Each row of the table is one of 9 crystals of four elements. The columns give shear modulus, bulk modulus and density, calculated with PBEsol and the program VASP 6.6.1.

| crystal | structure | shear modulus (GPa) | bulk modulus (GPa) | density (g/cm³) |
|---|---|---|---|---|
| Cs2AlCuCl6 | P-3m1 | 6.9 | 16.40 | 3.62 |
| K2Na2PCl | Pmn2_1 | 7.7 | 15.65 | 1.87 |
| CsKMgSe2 | P-4m2 | 8.8 | 25.33 | 3.51 |
| Sc2CuAgS4 | I-42m | 9.8 | 72.45 | 3.74 |
| Zn2HgTeSe2 | P3m1 | 20.7 | 54.13 | 6.49 |
| Zn3CdTeS3 | P3m1 | 25.2 | 63.55 | 4.87 |
| CaZr2PbO6 | Amm2 | 59.6 | 121.82 | 6.35 |
| HfTiSn2O8 | P-1 | 96.1 | 208.19 | 6.94 |
| Y2ScInN4 | R-3m | 108.6 | 180.81 | 6.26 |

Next we compare the bulk modulus with the density. Crystals with a higher bulk modulus mostly have a higher density as well. An example against the trend is Sc2CuAgS4 compared with Zn2HgTeSe2. With 72.45 GPa against 54.13 GPa, Sc2CuAgS4 has the higher bulk modulus. Its density, however, is lower: 3.74 g/cm³ against 6.49 g/cm³. Of all the crystals, HfTiSn2O8 has the highest density, with 6.94 g/cm³. At the other end stands K2Na2PCl, with 1.87 g/cm³.